**Refractive index and minimum direct gap across crystals that contain selenium**

The table lists refractive index and minimum direct gap for 16 crystals that contain selenium. All values were calculated with PBEsol in VASP.

| crystal | long-wavelength refractive index | minimum direct gap (eV) |
|---|---|---|
| Rb2CdSe2O6 (R-3m) | 1.815 | 3.946 |
| Na4SeS (P4/mmm) | 1.940 | 2.165 |
| Mg3ZnSeS3 (Pmm2) | 2.176 | 2.526 |
| Zn4BeSe5 (I-4) | 2.661 | 1.730 |
| SeO2 (P2_12_12_1) | 2.131 | 3.284 |
| BaCuSeF (P4/nmm) | 2.504 | 1.345 |
| LiHSe (Pmc2_1) | 1.913 | 2.478 |
| NaAsSe2 (R3m) | 3.801 | 1.233 |
| Be3HgSe2S2 (P3m1) | 2.603 | 1.359 |
| Mg3Te2Se (Imm2) | 2.320 | 2.101 |
| La2Se3 (P-3m1) | 2.913 | 1.667 |
| NaYbSe2 (R-3m) | 2.489 | 2.822 |
| MgScSe2I (I-4m2) | 2.434 | 1.765 |
| K2CdSe2O6 (R-3m) | 1.803 | 4.011 |
| CaZn2SeS2 (P3m1) | 2.392 | 1.590 |
| ZnAl2Se4 (spinel) | 2.864 | 1.565 |

The minimum direct gap and the refractive index tend to move in opposite directions. Crystals with a larger minimum direct gap mostly have a lower refractive index. Compare La2Se3 with BaCuSeF. The minimum direct gap of La2Se3 is larger, at 1.667 eV against 1.345 eV. The refractive index of La2Se3 is higher, at 2.913 against 2.504. This breaks the trend. NaAsSe2 has the highest refractive index in the table: 3.801. K2CdSe2O6 has the lowest: 1.803. A mean refractive index of 1.916 holds for the 3 crystals that contain oxygen. The remaining ones average 2.539.